What follows is a table of 12 crystals that contain silicon. The minimum direct gap and mean nearest-neighbour distance given for each were calculated in VASP with PBEsol.

| crystal | structure | minimum direct gap (eV) | mean nearest-neighbour distance (Å) |
|---|---|---|---|
| Li2HgSiTeSe3 | Cm | 1.029 | 2.419 |
| CuSiSbS | R3m | 0.889 | 2.289 |
| Li2CdSiS4 | I-42m | 2.836 | 2.251 |
| HfSi6C7 | R3m | 1.196 | 1.907 |
| Hf3SiO8 | Amm2 | 3.561 | 1.906 |
| NaSi2N3 | Cmc2_1 | 4.303 | 1.831 |
| Li4Cd2SiGeO8 | Pm | 2.861 | 1.826 |
| ZnSiO3 | R-3 | 4.064 | 1.819 |
| LaTaSi2O8 | I-4m2 | 3.161 | 1.744 |
| Si2SnO6 | C2 | 3.504 | 1.662 |
| SiO2 | P6_422 | 5.718 | 1.617 |
| SiC7 | P3m1 | 3.047 | 1.572 |

A larger mean nearest-neighbour distance mostly goes together with a smaller minimum direct gap in this table, although some crystals depart from this. Exceptions exist, and NaSi2N3 and SiC7 provide one. Although NaSi2N3 has the larger mean nearest-neighbour distance of the two, 1.831 Å against 1.572 Å, its minimum direct gap of 4.303 eV is larger than that of SiC7, 3.047 eV. Compare HfSi6C7 and Hf3SiO8, whose mean nearest-neighbour distance values, 1.907 Å and 1.906 Å, nearly coincide. The minimum direct gap is 1.196 eV for HfSi6C7 and 3.561 eV for Hf3SiO8, a clear difference.